### Gallium vacancies: calculated defect formation energy, outward shift of the neighbours, maximum shift of a host atom and density of states near the Fermi level

We compute the defect formation energy, outward shift of the neighbours, maximum shift of a host atom and density of states near the Fermi level of 7 gallium vacancies with r2SCAN, using the unnamed plane-wave code, and collect the results in the table below.

```
crystal      crystal structure                                                defect  defect formation energy (eV)  mean outward shift of neighbours (Å)  max. shift of a host atom (Å)  DOS within 0.4 eV of the Fermi level (states/eV per atom)
Ga4In2Sb5As                 Pm            Ga vacancy (site 3 of 4), cell of 23 atoms                          1.96                                  -0.5                           2.14                                                       0.15
Ga3InSb2As2               Pmm2            Ga vacancy (site 1 of 2), cell of 31 atoms                          2.70                                  -0.3                           0.52                                                       0.28
AlGa                        Pm  Ga vacancy (next to 5 Al and 7 Ga), cell of 31 atoms                         -0.02                                  -0.1                           0.16                                                       0.34
GaPt5P                  P4/mmm                          Ga vacancy, cell of 27 atoms                          2.40                                   0.0                           0.03                                                       0.40
SrGa2Au2                P4/nmm            Ga vacancy (5-fold site), cell of 29 atoms                          1.14                                  -0.1                           0.34                                                       0.42
Th2Ga                   I4/mcm                          Ga vacancy, cell of 23 atoms                          0.69                                   0.0                           0.10                                                       0.99
Nb3Ga                    Pm-3n                          Ga vacancy, cell of 31 atoms                          3.10                                   0.0                           0.02                                                       1.18
```

The outward shift of the neighbours and the density of states near the Fermi level follow a common trend: where the outward shift of the neighbours is larger, the density of states near the Fermi level is usually higher too. The Ga vacancy in GaPt5P and the Ga vacancy in SrGa2Au2 illustrate a departure: the outward shift of the neighbours is 0.0 Å for the Ga vacancy in GaPt5P and -0.1 Å for the Ga vacancy in SrGa2Au2, but the density of states near the Fermi level of the Ga vacancy in GaPt5P (0.40 states/eV per atom) is lower than that of the Ga vacancy in SrGa2Au2 (0.42 states/eV per atom). The Ga vacancy in Nb3Ga has the highest density of states near the Fermi level in the table (1.18 states/eV per atom), and the Ga vacancy in Ga4In2Sb5As has the lowest density of states near the Fermi level (0.15 states/eV per atom). We consider only neutral defects, and their energies use the pure elements as reference for added or removed atoms.